# Overview of electron affinity, ionisation energy and band gap in films that contain platinum

Each of the 13 films that contain platinum in the table was calculated with HSE06@PBE in GPAW, and the columns give the resulting electron affinity, ionisation energy and band gap. Before these calculations, all structures had been relaxed with PBEsol.

| crystal | crystal structure | film | electron affinity (eV) | ionisation energy (eV) | band gap (eV) |
|---|---|---|---|---|---|
| Cs2PtC2(11-20) | P-3m1 | 5.6 Å | 0.605 | 1.901 | 1.30 |
| Rb4PdPtC4(010) | C2/m | 5.3 Å | 0.670 | 2.128 | 1.46 |
| K2PtC2(11-20) | – | 10 Å, K at the surface | 1.447 | 2.958 | 1.51 |
| K4PdPt(11-20) | R-3m | 8.0 Å | 2.253 | 3.311 | 1.06 |
| ZrPtGe(110) | half-Heusler | 10.8 Å | 3.729 | 4.063 | 0.33 |
| PdPtSe4(010) | P2_1/c | 11.8 Å | 4.396 | 5.142 | 0.75 |
| PdPtSe2S2(001) | P2_1/c | 11.2 Å | 4.858 | 5.310 | 0.45 |
| Pt3SeS2(101) | – | 9 Å, Se at the surface | 4.848 | 5.786 | 0.94 |
| PtS(101) | – | 9 Å, S at the surface | 4.929 | 6.152 | 1.22 |
| PtI2(001) | P2_1/c | 10.0 Å | 5.176 | 6.295 | 1.12 |
| Pt2GeCO2(010) | Pc | 10.8 Å | 5.622 | 6.563 | 0.94 |
| Mg2Pt3O8(0001) | R-3m | 14.5 Å | 4.923 | 7.984 | 3.06 |
| Li2PtF6(001) | P4_2/mnm | 13.7 Å | 3.910 | 8.518 | 4.61 |

The data give no sign of a clear connection between band gap and electron affinity.